# Table of mean nearest-neighbour distances: crystals that contain aluminium

The mean nearest-neighbour distances below were calculated for 14 crystals that contain aluminium with PBE, using GPAW 26.7.0. Mean atomic mass comes from the formula, not from the calculations.

\begin{tabular}{lrrr}
\hline
crystal & structure & mean nearest-neighbour distance (Å) & mean atomic mass (u) \\
\hline
AlAgAu & R3m & 2.6890 & 110.61 \\
AlCuPtAs & Pmn2\_1 & 2.4835 & 90.13 \\
Al3In3Sb4AsP & Cm & 2.6303 & 84.86 \\
TaAlCoCu & P4mm & 2.5357 & 82.60 \\
LaAlSe3 & I-4m2 & 2.6623 & 80.56 \\
AlSbAs2 & P3m1 & 2.6417 & 74.65 \\
Nb3Al2Mo3C4 & P-3m1 & 2.2611 & 55.71 \\
Ti2AlMo & Heusler & 2.7513 & 54.67 \\
TiTaAl9Mo & Fmm2 & 2.6963 & 47.30 \\
SrHfAl2O6 & P4/mmm & 1.9967 & 41.61 \\
LiAl2Rh & Heusler & 2.6197 & 40.95 \\
Al3NiCu & P3m1 & 2.4478 & 40.64 \\
Al3Cu & Cu3Au type & 2.7821 & 36.12 \\
Al4C3 & R-3m & 1.9770 & 20.57 \\
\hline
\end{tabular}

The mean atomic mass does not follow the mean nearest-neighbour distance in any clear way. The mean nearest-neighbour distance of Al3In3Sb4AsP (2.6303 Å) is close to that of LiAl2Rh (2.6197 Å). Their mean atomic masses, 84.86 u and 40.95 u, are not.